This table contains 12 point defects in crystals that contain tellurium. Their density of states near the Fermi level and defect formation energy were computed with PBEsol in GPAW 26.7.0.

```
crystal     crystal structure                                                defect  DOS within 0.4 eV of the Fermi level (states/eV per atom)  defect formation energy (eV)
La8Te                   P-62m           La vacancy (12-fold site), cell of 26 atoms                                                       1.43                         1.220
Te                      Pm-3m                          Te vacancy, cell of 31 atoms                                                       0.57                         0.439
Y2TeSe                   R-3m                          Te vacancy, cell of 27 atoms                                                       0.48                         3.481
PtTe2               CdI2 type                          Pt vacancy, cell of 26 atoms                                                       0.44                         0.674
PdPtTe2Se2               P3m1            Te vacancy (site 4 of 4), cell of 35 atoms                                                       0.37                         1.260
In2TeSe                  R-3m                          Te vacancy, cell of 27 atoms                                                       0.36                         1.217
PtTeSe                   P3m1                   Se-on-Te antisite, cell of 27 atoms                                                       0.33                         0.090
HfSnTe2S2                Imma                    S-on-Sn antisite, cell of 24 atoms                                                       0.31                         1.976
BiSb3Te6                   Cm            Sb vacancy (site 2 of 3), cell of 29 atoms                                                       0.30                         1.163
AgSbTe2                  R-3m                     Ag interstitial, cell of 29 atoms                                                       0.28                         1.103
LiGaTe2                   R3m  Te vacancy (next to 3 Ga and 1 Li), cell of 27 atoms                                                       0.25                         2.931
Sn4Te3SeS4                 Cm            Te vacancy (site 2 of 3), cell of 23 atoms                                                       0.23                         0.648
```

The defect formation energy ranges from 0.090 eV for the Se-on-Te antisite in PtTeSe to 3.481 eV for the Te vacancy in Y2TeSe. No clear relation between the defect formation energy and the density of states near the Fermi level is apparent in this table.

The La vacancy in La8Te and the Te vacancy in In2TeSe are nearly alike in defect formation energy (1.220 eV and 1.217 eV) yet differ clearly in density of states near the Fermi level (1.43 states/eV per atom and 0.36 states/eV per atom). The 3 crystals that contain platinum have a mean defect formation energy of 0.675 eV, against 1.575 eV for the remaining ones.